# Density of states near the Fermi level, formation energy and maximum atomic spin moment for a set of crystals of space group Cm that contain copper

So far, 10 crystals of space group Cm that contain copper have been calculated with PBEsol in VASP, and their density of states near the Fermi level, formation energy and maximum atomic spin moment are listed in the table. The mean atomic mass is not a calculated result but follows from the formula.

| crystal | DOS within 0.2 eV of the Fermi level (states/eV per atom) | formation energy (eV/atom) | max. spin moment of an atom (μB) | mean atomic mass (u) |
|---|---|---|---|---|
| CdCu4O5 | 0.929 | −0.557 | 0.23 | 44.66 |
| Zn3CuO4 | 0.392 | −1.193 | 0.53 | 40.46 |
| MgZn2CuO4 | 0.383 | −1.499 | 0.57 | 35.33 |
| Co4Cu | 0.997 | 0.091 | 1.57 | 59.86 |
| Co4NiCu5 | 1.014 | 0.141 | 1.58 | 61.22 |
| CoNiCu2 | 0.931 | 0.092 | 1.58 | 61.18 |
| CoNi2Cu3 | 1.315 | 0.158 | 1.60 | 61.16 |
| Co2Ni3Cu2 | 1.118 | 0.051 | 1.62 | 60.15 |
| Co2CuAg | 0.912 | 0.310 | 1.63 | 72.32 |
| Fe3Cu3Se4 | 0.689 | −0.005 | 2.24 | 67.41 |

In general, the maximum atomic spin moment is larger where the mean atomic mass is higher, with some exceptions. For Co4NiCu5 and Co2Ni3Cu2, things go the other way: Co4NiCu5 leads in mean atomic mass with 61.22 u against 60.15 u, but its maximum atomic spin moment is smaller, at 1.58 μB compared with 1.62 μB. The 3 crystals that contain oxygen have a mean maximum atomic spin moment of 0.44 μB, and the others one of 1.69 μB.